Bulk modulus, Poisson's ratio, lattice parameter a and density across crystals of space group P3m1 that contain sulfur

The bulk modulus, Poisson's ratio, lattice parameter a and density shown below for 10 crystals of space group P3m1 that contain sulfur were calculated with r2SCAN+rVV10, with every run done in the unnamed code.

| crystal | bulk modulus (GPa) | Poisson's ratio | a (Å) | density (g/cm³) |
|---|---|---|---|---|
| InGe2BiS5 | 38.9 | 0.319 | 3.83 | 5.145 |
| Sn3TeSeS | 38.6 | 0.301 | 4.26 | 5.952 |
| Pb3TeSeS | 52.5 | 0.262 | 4.38 | 8.039 |
| GeSeS | 39.4 | 0.261 | 3.51 | 4.754 |
| GeSn2Se2S | 38.1 | 0.253 | 4.06 | 5.553 |
| Al4TeSe2S | 30.1 | 0.248 | 3.79 | 3.442 |
| SnSeS | 33.7 | 0.248 | 3.74 | 5.152 |
| Zr2SeS3 | 36.6 | 0.222 | 3.70 | 4.207 |
| ZrSeS | 35.8 | 0.222 | 3.73 | 4.619 |
| Hf2SeS3 | 37.7 | 0.215 | 3.66 | 6.385 |

Where the Poisson's ratio is higher, the bulk modulus is usually higher too. Al4TeSe2S goes against the trend when set beside Hf2SeS3. Its Poisson's ratio is higher, 0.248 against 0.215, while its bulk modulus is lower, 30.1 GPa against 37.7 GPa. The same kind of exception appears for InGe2BiS5 and Pb3TeSeS. With 0.319, InGe2BiS5 has a higher Poisson's ratio than Pb3TeSeS, which has 0.262. Even so, the bulk modulus of InGe2BiS5 (38.9 GPa) is lower than that of Pb3TeSeS (52.5 GPa).